Net spin moments per atom for a set of crystals that contain iron

The table below lists the net spin moments per atom of 7 crystals that contain iron, as calculated with LDA in CP2K 2026.2. Relaxation of the crystal structures had been carried out with PBE in advance. Unlike the other columns, the mean atomic mass was not calculated but derived from the formula.

| crystal | structure | net moment per atom (μB) | mean atomic mass (u) |
|---|---|---|---|
| AlFe2Co3 | P-3m1 | 1.64 | 53 |
| Fe13Co3 | P4/mmm | 2.39 | 56 |
| FeCo2Ge | Heusler | 1.41 | 62 |
| BiFeO3 | R3c | 0.00 | 63 |
| Cr3Fe3Sn2 | P-6m2 | 0.00 | 70 |
| Fe6TeSe5 | R32 | 0.00 | 71 |
| MnFeTe2 | P-3m1 | 1.28 | 91 |

A higher mean atomic mass tends to go with a smaller net spin moment per atom in this table. This does not hold for MnFeTe2 and BiFeO3. The mean atomic mass of MnFeTe2 is higher (91 u against 63 u), but its net spin moment per atom is larger (1.28 μB against 0.00 μB). FeCo2Ge (mean atomic mass 62 u, net spin moment per atom 1.41 μB) and BiFeO3 (mean atomic mass 63 u, net spin moment per atom 0.00 μB) agree closely in the first property but not in the second.